## A table of crystals that contain antimony with minimum direct gap, density, mean nearest-neighbour distance and effective electron mass

The minimum direct gap, density, mean nearest-neighbour distance and effective electron mass below are computed values. We got them with LDA in SIESTA, for 14 crystals that contain antimony.

```
crystal     structure  minimum direct gap (eV)  density (g/cm³)  mean nearest-neighbour distance (Å)  electron mass (mₑ)
GaPb2SbO6      P4/mmm                      0.4            9.427                                 2.10               0.204
Bi3SbTe3S3        R3m                      0.4            7.238                                 2.92               0.339
InSb2BrO4      P4/mmm                      1.5            6.801                                 2.32               0.223
Rb2NbSbO6       Fm-3m                      1.8            6.208                                 2.16               0.331
ScSb3Te5S         R3m                      0.4            6.164                                 2.91               0.202
GeSb2O6         P-31m                      1.7            5.861                                 2.06               0.524
Ga2BSbAs2        P3m1                      0.9            5.607                                 2.29               0.117
ScAlSb2O6        Pmm2                      1.2            5.587                                 1.94               0.306
LiZnSb         P6_3mc                      0.4            5.537                                 2.69               0.121
SrSb2O6         P-31m                      2.9            5.467                                 2.08               0.385
CaSb2O6         P-31m                      2.6            5.295                                 2.06               0.374
KSbO3             R-3                      2.9            4.614                                 2.12               0.442
Li5SbO5          C2/m                      3.1            3.702                                 1.96               0.564
Ca4SbPO          I4mm                      1.2            3.477                                 2.55               0.212
```

There are 10 crystals here that contain oxygen. On average their minimum direct gap is 1.9 eV, against 0.5 eV for the remaining ones. Now compare the effective electron mass with the minimum direct gap. A larger effective electron mass mostly comes with a larger minimum direct gap. But look at Bi3SbTe3S3 and Ca4SbPO. Bi3SbTe3S3 has the larger effective electron mass, 0.339 mₑ against 0.212 mₑ. Yet its minimum direct gap is smaller: 0.4 eV against 1.2 eV.